## Calculated volume per atom, lattice parameter b and lattice parameter c for crystals of space group Pmc2_1

Below are the volume per atom, lattice parameter b and lattice parameter c of 12 crystals of space group Pmc2_1. They were calculated with LAMMPS, using Stillinger-Weber.

| crystal | volume per atom (Å³) | b (Å) | c (Å) |
|---|---|---|---|
| Zn2SeS | 21.47 | 6.8345 | 6.4186 |
| CdZnS2 | 22.18 | 6.8267 | 6.4955 |
| ZnCdSeS | 23.71 | 7.0372 | 6.6368 |
| CdHgS2 | 24.98 | 7.1630 | 6.7513 |
| ZnCdSe2 | 25.12 | 7.1599 | 6.7662 |
| Zn2TeSe | 25.62 | 7.2556 | 6.8063 |
| Cd2SeS | 26.23 | 7.2866 | 6.8608 |
| ZnCd3Se4 | 26.38 | 7.2895 | 6.8757 |
| Hg2SeS | 26.58 | 7.3190 | 6.8930 |
| Hg2TeSe | 30.82 | 7.6906 | 7.2403 |
| ZnCdTe2 | 31.06 | 7.6964 | 7.2625 |
| HgCdTe2 | 33.84 | 7.9211 | 7.4693 |

The largest volume per atom was found for HgCdTe2, at 33.84 Å³. The smallest volume per atom belonged to Zn2SeS, at 21.47 Å³. The order of the crystals by lattice parameter c was identical to their order by volume per atom. For Zn2SeS 21.47 Å³, Cd2SeS 26.23 Å³, Hg2SeS 26.58 Å³, in which one element moved down its group, the volume per atom went up at every step. Of the entries, 4 contain tellurium. Their mean volume per atom was 30.34 Å³, compared with 24.58 Å³ for the others.